The table below lists the band gaps of 8 crystals of space group Cmmm, calculated with r2SCAN in the unnamed plane-wave code. The crystal structures had been relaxed with PBE before these calculations. Note that the mean atomic mass column comes from the chemical formula, not from the calculations.

| crystal | band gap (eV) | mean atomic mass (u) |
|---|---|---|
| Fe5Co | 0.0 | 56.36 |
| Zr2SiGeO8 | 1.8 | 34.26 |
| CoNiF4 | 1.8 | 32.27 |
| WMoS6 | 0.0 | 59.02 |
| SrCa2Cu3O6 | 0.0 | 37.87 |
| Ba3Ti2SnO9 | 2.6 | 51.36 |
| WMoO6 | 0.5 | 46.97 |
| Ba3Zr2SnO9 | 4.2 | 57.14 |

In this set of crystals, the band gap and the mean atomic mass do not appear to be related in any clear way.